**Electron affinity, ionisation energy and minimum direct gap for a set of films that contain nitrogen**

Calculations with HSE06@PBE in GPAW 26.7.0 provide the electron affinity, ionisation energy and minimum direct gap of the 14 films that contain nitrogen shown in the table below. The crystal structures had been relaxed beforehand with PBEsol.

| crystal | crystal structure | film | electron affinity (eV) | ionisation energy (eV) | minimum direct gap (eV) |
|---|---|---|---|---|---|
| SrZnNF(100) | P4/nmm | 7.3 Å | 3.3 | 5.4 | 2.10 |
| AlB2N3(100) | I-4m2 | 8.1 Å | 3.6 | 6.4 | 2.79 |
| MgSiN2(11-20) | R3m | 4.6 Å | 3.4 | 6.0 | 2.67 |
| BaCSNCl(010) | P2_1/m | 4.6 Å | 1.8 | 7.2 | 5.37 |
| Si2N2O(010) | – | 8 Å, N at the surface | 3.0 | 7.5 | 4.60 |
| GeSnN2(010) | Ima2 | 3.8 Å | 3.7 | 5.5 | 1.97 |
| AlGa2N3(11-20) | P3m1 | 7.9 Å | 3.5 | 6.5 | 3.08 |
| Y2AlInN4(11-20) | P3m1 | 7.2 Å | 2.3 | 4.5 | 2.23 |
| GaAlN2(11-20) | R3m | 6.3 Å | 3.4 | 6.6 | 3.42 |
| BC2N(110) | P222_1 | 7.7 Å | 4.3 | 5.6 | 1.28 |
| Sr2CN2Cl2(100) | C2/m | 4.8 Å | 1.4 | 6.0 | 4.82 |
| AlGa5N6(10-10) | P31m | 9.5 Å | 3.4 | 6.8 | 3.35 |
| Si6Sb2N4O3(010) | – | 8 Å, Sb at the surface | 2.4 | 4.5 | 2.18 |
| ZnSiN2(11-20) | R3m | 9.2 Å | 3.8 | 6.4 | 2.57 |

The table shows a broad tendency for the minimum direct gap to follow the ionisation energy: where the ionisation energy is higher, the minimum direct gap is usually larger too. One departure concerns AlGa2N3(11-20) and Sr2CN2Cl2(100). With an ionisation energy of 6.5 eV, AlGa2N3(11-20) exceeds Sr2CN2Cl2(100) (6.0 eV), while its minimum direct gap, at 3.08 eV, is smaller than that of Sr2CN2Cl2(100), at 4.82 eV. Within this set, the largest minimum direct gap belongs to BaCSNCl(010) (5.37 eV), while the smallest minimum direct gap is found for BC2N(110) (1.28 eV).